We calculated lattice parameters a for 6 crystals of space group P2_13 with PW91 in SIESTA, and the results are collected in the table below. The mean atomic mass in the table is not a calculated result. It follows directly from the formula.

```
crystal  a (Å)  mean atomic mass (u)
RuSi     4.758                 64.58
PdSi     4.905                 67.25
CoGe     4.655                 65.78
CoSi     4.445                 43.51
NiSi     4.532                 43.39
OsSi     4.808                109.16
```

In most cases a higher mean atomic mass goes along with a larger lattice parameter a. The trend breaks for CoGe and RuSi. With 65.78 u against 64.58 u, the mean atomic mass of CoGe is higher, while its lattice parameter a of 4.655 Å is smaller than the 4.758 Å of RuSi. For lattice parameter a, the range runs from 4.445 Å for CoSi up to 4.905 Å for PdSi.